Maximum atomic spin moment and mean nearest-neighbour distance in a set of crystals that contain lanthanum

I used VASP 6.6.1 with PBEsol to calculate the maximum atomic spin moment and mean nearest-neighbour distance of 10 crystals that contain lanthanum, and the table lists the results. The mean atomic mass is fixed by the formula of each crystal and is therefore not a calculated result.

```
crystal            max. spin moment of an atom (μB)  mean atomic mass (u)  mean nearest-neighbour distance (Å)
LaScCoO4 (I4mm)                                0.91                 43.83                               1.9890
La2MnFeO6 (R-3)                                3.58                 48.46                               2.0279
La2MnNiO6 (R-3)                                2.86                 48.74                               2.0114
La3VO6 (P-62m)                                 1.61                 56.37                               2.1210
LaMg2Ni9 (R-3m)                                0.20                 59.65                               2.4830
LaCoCuSi2 (I-4m2)                              0.53                 63.51                               2.5068
LaCo5 (P6/mmm)                                 1.44                 72.26                               2.4936
La2NiP2Se (P-6m2)                              1.00                 79.57                               2.5194
LaCrSe3 (R-3c)                                 2.80                 85.56                               2.5839
LaCoAuGe2 (I-4m2)                              1.25                108.01                               2.6452
```

- A higher mean atomic mass usually goes together with a larger mean nearest-neighbour distance in this table.
- Compared with La2MnFeO6, La2MnNiO6 has a higher mean atomic mass, 48.74 u against 48.46 u. Its mean nearest-neighbour distance, however, is smaller: 2.0114 Å for La2MnNiO6 and 2.0279 Å for La2MnFeO6.
- Of the crystals in the table, LaCoAuGe2 has the largest mean nearest-neighbour distance (2.6452 Å) and LaScCoO4 the smallest (1.9890 Å).